Here are 9 crystals of space group P-43m that contain selenium with their mean nearest-neighbour distance and band gap. The values come from PBE calculations run in Quantum ESPRESSO 7.5. The mean atomic mass doesn't come out of the calculations at all. It is fixed by the formula.

```
crystal	mean nearest-neighbour distance (Å)	mean atomic mass (u)	band gap (eV)
Zn4SeS3	2.38	55	1.734
TaCu3Se4	2.46	86	1.604
Cd4SeS3	2.59	78	0.834
Zn4Se3S	2.42	66	1.309
MgZn3Se4	2.50	67	1.430
Zn4Te3Se	2.58	90	0.946
Zn4SeO3	2.09	49	0.000
ZnCd3Se4	2.57	90	0.585
Zn3HgSe4	2.52	89	0.480
```

The largest mean nearest-neighbour distance here belongs to Cd4SeS3, at 2.59 Å. The smallest mean nearest-neighbour distance belongs to Zn4SeO3, at 2.09 Å. Broadly, the crystals with a higher mean atomic mass are the ones with a larger mean nearest-neighbour distance, though there are exceptions. A case that breaks the pattern is ZnCd3Se4. Its mean atomic mass is higher than that of Cd4SeS3 (90 u vs. 78 u), and still its mean nearest-neighbour distance is smaller, 2.57 Å against 2.59 Å for Cd4SeS3.